Tabulated volume per atom and bulk modulus for crystals of space group P3m1 that contain arsenic

In the table that follows, 9 crystals of space group P3m1 that contain arsenic are listed together with their volume per atom and bulk modulus, as calculated with PBEsol in GPAW.

| crystal | volume per atom (Å³) | bulk modulus (GPa) |
|---|---|---|
| Al2InAsP2 | 22.85 | 75.1 |
| ZnSnAsP | 23.56 | 62.2 |
| Al4BiAs3 | 24.98 | 62.1 |
| Al2SbAs | 25.92 | 61.1 |
| Al2AsP | 21.71 | 79.1 |
| Ga5InAs6 | 23.84 | 65.8 |
| Ga5BAs6 | 21.47 | 76.3 |
| In3As2P | 27.12 | 60.2 |
| Ga2InAs3 | 24.69 | 64.6 |

In general, a higher bulk modulus is accompanied by a smaller volume per atom, although the relation is not strict. Comparison of Al2AsP with Ga5BAs6 shows a departure from this pattern. The bulk modulus of Al2AsP is higher (79.1 GPa compared with 76.3 GPa), whereas its volume per atom is larger (21.71 Å³ compared with 21.47 Å³). The values of the volume per atom extend from 21.47 Å³, obtained for Ga5BAs6, up to 27.12 Å³, obtained for In3As2P.